The effective electron mass and band gap given here for 6 crystals of three elements come from HISS calculations in the unnamed code.

| crystal | structure | electron mass (mₑ) | band gap (eV) |
|---|---|---|---|
| GaIn6Sb7 | R3 | 0.04 | 0.764 |
| In6BSb7 | R3 | 0.05 | 0.909 |
| GaIn6As7 | R3 | 0.05 | 0.919 |
| AlIn6Sb7 | R3 | 0.05 | 1.000 |
| GaIn6P7 | R3 | 0.11 | 2.045 |
| TiSiC2 | P-4m2 | 0.53 | 2.252 |

Where the band gap is larger, the effective electron mass is mostly larger as well. Down the group, the band gap decreases step by step: GaIn6P7 2.045 eV, GaIn6As7 0.919 eV, GaIn6Sb7 0.764 eV.

Crystals that contain antimony (3 in the table) average 0.891 eV in band gap, the remaining ones 1.739 eV. The band gap is largest for TiSiC2 and smallest for GaIn6Sb7, at 2.252 eV and 0.764 eV.